Crystals that contain zinc: calculated mean nearest-neighbour distance, minimum optical phonon frequency and maximum zone-centre phonon frequency without LO shift

The values of mean nearest-neighbour distance, minimum optical phonon frequency and maximum zone-centre phonon frequency without LO shift below were calculated, not measured. They cover 11 crystals that contain zinc and were obtained with optB88-vdW in CP2K.

| crystal | structure | mean nearest-neighbour distance (Å) | min. optical phonon at Γ (cm⁻¹) | max. phonon at Γ, no LO shift (cm⁻¹) |
|---|---|---|---|---|
| Zn2NiPd | Pmmm | 2.581 | 120.7 | 230.73 |
| ZnCu2PbS4 | I-42m | 2.378 | 62.9 | 302.69 |
| ScZnAsSe | R3m | 2.527 | 50.5 | 268.48 |
| ZnInAsSe | R3m | 2.540 | 56.1 | 221.95 |
| ZnPbSe2 | P3m1 | 2.622 | 46.3 | 207.70 |
| ZnSnP2 | P-4m2 | 2.447 | 84.2 | 317.48 |
| LiZnP | half-Heusler | 2.505 | 228.8 | 353.81 |
| Zn3HgSeS3 | P3m1 | 2.410 | 27.6 | 323.89 |
| ZnPbTe2 | P3m1 | 2.814 | 40.9 | 188.81 |
| KZnBi | P4/nmm | 3.155 | 29.2 | 134.48 |
| ZnGeN2 | R3m | 1.898 | 127.8 | 719.40 |

The maximum zone-centre phonon frequency without LO shift ranges from 134.48 cm⁻¹ for KZnBi to 719.40 cm⁻¹ for ZnGeN2. Sorting by the maximum zone-centre phonon frequency without LO shift roughly sorts the crystals by the mean nearest-neighbour distance in reverse. LiZnP and ZnCu2PbS4 go against the tendency. The maximum zone-centre phonon frequency without LO shift is higher for LiZnP, at 353.81 cm⁻¹ against 302.69 cm⁻¹. Its mean nearest-neighbour distance is still larger, at 2.505 Å against 2.378 Å.